Calculations with PBEsol in VASP 6.6.1 gave the mean nearest-neighbour distance and band gap of 17 crystals of 5 elements, which are collected in the table below.

```
crystal                 mean nearest-neighbour distance (Å)  band gap (eV)
KBe2BBr2O3 (R32)                                      1.830            4.8
Cs2NaLaBr5Cl (I4mm)                                   3.044            4.3
Cs2ZnSeSO6 (R3m)                                      1.944            3.7
MgHgGeSnO6 (R3)                                       1.981            1.3
CsKAgSbCl6 (P4/nmm)                                   2.820            1.1
Rb2Hf2Au2PN3 (Fmm2)                                   2.211            0.7
Al3GaIn2Sb5As (Cm)                                    2.623            0.3
CuAgHgSnSe4 (Aem2)                                    2.487            0.0
GaInCuAgSe4 (I-4)                                     2.451            0.0
Ti2TaNbV2N6 (C2)                                      2.069            0.0
Ba2Ca2HgPd3O8 (P4/mmm)                                2.158            0.0
MgZn2Hg2Te3S2 (Pm)                                    2.575            0.0
In3AgSbAsSe2 (Pmm2)                                   2.650            0.0
Cd2GeSnAsP3 (Cm)                                      2.434            0.0
SrLi2TaNbSe7 (Cmmm)                                   2.596            0.0
WMoSbAsP2 (Cm)                                        2.417            0.0
AlGa2In5As2N6 (Imm2)                                  2.080            0.0
```

No clear relation between the mean nearest-neighbour distance and the band gap was apparent in this table. The crystals Cs2ZnSeSO6 and MgHgGeSnO6 had nearly the same mean nearest-neighbour distance (1.944 Å and 1.981 Å) but clearly different values of band gap (3.7 eV and 1.3 eV).